Crystals of space group P-6m2: volume per atom, lattice parameter c and formation energy

The table lists volume per atom, lattice parameter c and formation energy for 7 crystals of space group P-6m2, calculated with HSE06 in the unnamed plane-wave code. The mean atomic mass requires no calculation, only the formula.

<table>
<tr><th>crystal</th><th>volume per atom (Å³)</th><th>c (Å)</th><th>formation energy (eV/atom)</th><th>mean atomic mass (u)</th></tr>
<tr><td>VMoN2</td><td>9.096</td><td>5.40</td><td>-0.805</td><td>43.73</td></tr>
<tr><td>InAu2Sn</td><td>22.508</td><td>5.64</td><td>-0.198</td><td>156.87</td></tr>
<tr><td>NbMoN2</td><td>10.249</td><td>5.66</td><td>-0.740</td><td>54.22</td></tr>
<tr><td>TaMoN2</td><td>10.289</td><td>5.68</td><td>-0.714</td><td>76.23</td></tr>
<tr><td>WMoN2</td><td>9.967</td><td>5.71</td><td>-0.154</td><td>76.95</td></tr>
<tr><td>Na3LiC2O6</td><td>12.169</td><td>6.37</td><td>-1.751</td><td>16.33</td></tr>
<tr><td>Ti3TaCN3</td><td>11.509</td><td>8.46</td><td>-1.309</td><td>47.32</td></tr>
</table>

Crystals with a higher mean atomic mass mostly have a higher formation energy. Compared with WMoN2, InAu2Sn has the higher mean atomic mass (156.87 u against 76.95 u), yet its formation energy of -0.198 eV/atom is lower than the -0.154 eV/atom of WMoN2.